Listed below are the formation energies of 10 crystals that contain mercury. The numbers come from calculations with PBEsol as the method and Quantum ESPRESSO 7.5 as the code. Unlike the other columns, the mean atomic mass needs no calculation. It is fixed by the chemical formula.

```
crystal	structure	formation energy (eV/atom)	mean atomic mass (u)
MgZn2Cd2HgO6	Cm	-1.2794	56.4
Zn2CdHgSe4	P3m1	-0.4868	95.0
ZnCdHgSe3	Imm2	-0.4548	102.5
ZnHg3Se4	P3m1	-0.2812	122.9
Cd3Hg2Te5	R3m	-0.2687	137.6
ZnCd2Hg2Te5	R3m	-0.2591	132.9
Hg2SeS	Cc	-0.1773	128.1
Ni2HgSn	P-6m2	-0.1305	109.2
Hg3PtTeSe3	P4/mmm	-0.0126	145.2
HgPbBi2	P3m1	0.2259	206.4
```

Of all crystals in the table, HgPbBi2 has the highest formation energy, at 0.2259 eV/atom, and MgZn2Cd2HgO6 the lowest, at -1.2794 eV/atom. Crystals with a higher formation energy tend to have a higher mean atomic mass as well. The tendency does not hold for Ni2HgSn compared with Cd3Hg2Te5. With -0.1305 eV/atom its formation energy is higher than the -0.2687 eV/atom of Cd3Hg2Te5, while its mean atomic mass of 109.2 u is lower than 137.6 u. If only the 5 crystals that contain zinc are taken, the mean formation energy is -0.5523 eV/atom. For the crystals that remain it is -0.0726 eV/atom.